Here we compare 13 crystals that contain nickel. We calculate their net spin moment per atom and band gap on the k-point mesh with r2SCAN, using VASP 6.6.1. The structures come from an earlier relaxation with PBE+U. Gaps under 0.1 eV are given as zero.

```
crystal                net moment per atom (μB)  gap on the k-point mesh (eV)
Li3Fe2NiO6 (C2/m)                         0.917                           0.0
Li5Ni5Sn2O12 (C2)                         0.375                           0.2
CaNi3Sn4O12 (Im-3)                        0.300                           1.2
Rb3MgNi2F9 (P6_3/mmc)                     0.267                           3.3
SrNiSe2O6 (C2/c)                          0.200                           1.2
Cs6NiO4 (P6_3mc)                          0.182                           0.3
Ni6OF11 (Amm2)                            0.055                           0.9
SrFeNiF7 (C2)                             0.000                           1.5
NiCu2F6 (P4_2/mnm)                        0.000                           0.0
SrNi2Bi2O7 (C2)                           0.000                           1.3
SrFeNiO4 (Cm)                             0.000                           1.2
CrInNi2O5 (Cmcm)                          0.000                           0.0
Y2NiRuO6 (P2_1/c)                         0.000                           0.3
```

Knowing the net spin moment per atom of a crystal in this table tells us little about its band gap on the k-point mesh. Whether all of these crystals can be made remains open, since calculations of this kind do not settle it. Some exist only on paper.